Summary of formation energy and elastic constant C44 across crystals that contain silver

Calculated formation energy and elastic constant C44 for 8 crystals that contain silver are tabulated here. Method: LDA, program: VASP 6.6.1. The mean atomic mass follows directly from the formula and is not a calculated value.

| crystal | formation energy (eV/atom) | C44 (GPa) | mean atomic mass (u) |
|---|---|---|---|
| Fe3Ag (Cu3Au type) | 0.39 | 132.5 | 68.85 |
| Hf2AgIrSn2 (R3m) | -0.54 | 56.6 | 149.08 |
| Li2AgPd (Heusler) | -0.33 | 50.3 | 57.04 |
| MnCoAgSn (F-43m) | 0.27 | 48.1 | 85.11 |
| CoAg (WC type) | 0.49 | 45.3 | 83.40 |
| AlAgO2 (R-3m) | -2.33 | 21.4 | 41.71 |
| Cu5AgCl6 (P3m1) | -0.53 | 9.2 | 53.19 |
| KAg2BN2 (I4/mmm) | -0.05 | 2.1 | 48.94 |

Fe3Ag has the highest elastic constant C44 (132.5 GPa), KAg2BN2 the lowest (2.1 GPa). As a rule, though not without exceptions, a crystal with a higher mean atomic mass also has a higher elastic constant C44. MnCoAgSn and Fe3Ag run against this: MnCoAgSn has the higher mean atomic mass (85.11 u against 68.85 u), yet its elastic constant C44 is lower, 48.1 GPa against 132.5 GPa. A further exception: CoAg has the higher mean atomic mass (83.40 u against 57.04 u), yet its elastic constant C44 is lower than that of Li2AgPd (45.3 GPa against 50.3 GPa).